**A survey of basal-plane lattice thermal conductivity at 300 K, density and volume per atom in crystals that contain indium**

For 7 crystals that contain indium, the basal-plane lattice thermal conductivity at 300 K, density and volume per atom were calculated with r2SCAN, using the unnamed code. The results are collected in the table that follows. No calculation was needed for the mean atomic mass, which is fixed by the composition of each crystal.

| crystal | basal-plane lattice thermal conductivity at 300 K (W/(m K)) | density (g/cm³) | mean atomic mass (u) | volume per atom (Å³) |
|---|---|---|---|---|
| GaIn2Bi3 (I-4m2) | 5.6 | 7.1 | 154.38 | 36.353 |
| GaIn2Sb3 (I-4m2) | 12.8 | 5.6 | 110.77 | 33.043 |
| GaIn2SbAs2 (I-4m2) | 11.0 | 5.5 | 95.16 | 28.596 |
| GaIn2As3 (I-4m2) | 18.3 | 5.5 | 87.35 | 26.510 |
| Al2GaIn2As5 (R3m) | 23.0 | 4.8 | 72.79 | 25.023 |
| Ga3In2P5 (I-4m2) | 53.1 | 4.4 | 59.37 | 22.354 |
| AlGaIn2P4 (R3m) | 41.1 | 4.1 | 56.28 | 23.004 |

Broadly speaking, volume per atom and basal-plane lattice thermal conductivity at 300 K move in opposite directions in this table. One departure from the rule concerns GaIn2Sb3 and GaIn2SbAs2. Although GaIn2Sb3 has the larger volume per atom (33.043 Å³, compared with 28.596 Å³), its basal-plane lattice thermal conductivity at 300 K of 12.8 W/(m K) is higher than the 11.0 W/(m K) of GaIn2SbAs2. The spread in basal-plane lattice thermal conductivity at 300 K is bounded by GaIn2Bi3, at 5.6 W/(m K), and Ga3In2P5, at 53.1 W/(m K). In the series GaIn2As3 18.3 W/(m K), GaIn2Sb3 12.8 W/(m K), GaIn2Bi3 5.6 W/(m K), only one element changes, moving down a group of the periodic table, and the basal-plane lattice thermal conductivity at 300 K falls at every step.